For 7 crystals of space group R3 that contain oxygen, the density and lattice parameter a were calculated with SevenNet-0+D3(BJ) in SevenNet and collected in the table below. Mean atomic masses were taken from the formulas, not from the calculations.

```
crystal    density (g/cm³)  mean atomic mass (u)  a (Å)
Al3GaO6              4.602                    25   4.84
AlGaO3               5.212                    29   4.90
Li2ZrWO6             5.832                    38   5.21
AlIn3O6              6.586                    47   5.37
YSc3O6               4.176                    32   5.52
KLiTa2O6             6.784                    50   5.54
KLiTaNbO6            5.520                    42   5.56
```

The largest lattice parameter a in the table belonged to KLiTaNbO6 (5.56 Å), the smallest to Al3GaO6 (4.84 Å). A larger lattice parameter a tended to go with a higher mean atomic mass in this table. Not every pair followed it. YSc3O6 had a larger lattice parameter a than Li2ZrWO6 (5.52 Å against 5.21 Å), but a mean atomic mass of 32 u, which was lower than the 38 u of Li2ZrWO6. The 3 crystals that contain aluminium averaged 5.04 Å in lattice parameter a, while all other crystals averaged 5.46 Å. Although YSc3O6 and KLiTa2O6 were close in lattice parameter a, at 5.52 Å and 5.54 Å, their mean atomic masses of 32 u and 50 u were clearly apart.

These calculations did not show whether all of these crystals can be made, and some of them exist only on paper.